**Computed band gaps of selected crystals of space group R-3**

Calculations with optB88-vdW in SIESTA provide the band gaps of the 7 crystals of space group R-3 compiled below. Before these calculations, all structures were relaxed with PBE. The column for mean atomic mass is derived from the formula and does not depend on the calculations.

```
crystal   band gap (eV)  mean atomic mass (u)
CdCoC2S6            0.0                  38.8
CdHgC2S6            0.4                  52.9
ZnCdC2S6            0.6                  39.4
MgCdC2S6            0.9                  35.3
MgSnB2O6            3.5                  26.1
SrSnB2O6            3.5                  32.4
CaSnB2O6            3.6                  27.6
```

The band gap of CaSnB2O6, 3.6 eV, is the largest band gap in the set. At the other end lies CdCoC2S6, with 0.0 eV. The data show a tendency for the mean atomic mass to be lower in crystals whose band gap is larger. Comparing CdHgC2S6 with CdCoC2S6 gives a counterexample. The band gap of CdHgC2S6 (0.4 eV) exceeds that of CdCoC2S6 (0.0 eV), while the mean atomic mass of CdHgC2S6 (52.9 u) is higher than that of CdCoC2S6 (38.8 u). Along MgSnB2O6 3.5 eV, CaSnB2O6 3.6 eV, SrSnB2O6 3.5 eV, where one element descends its group in the periodic table, the band gap shows no uniform direction.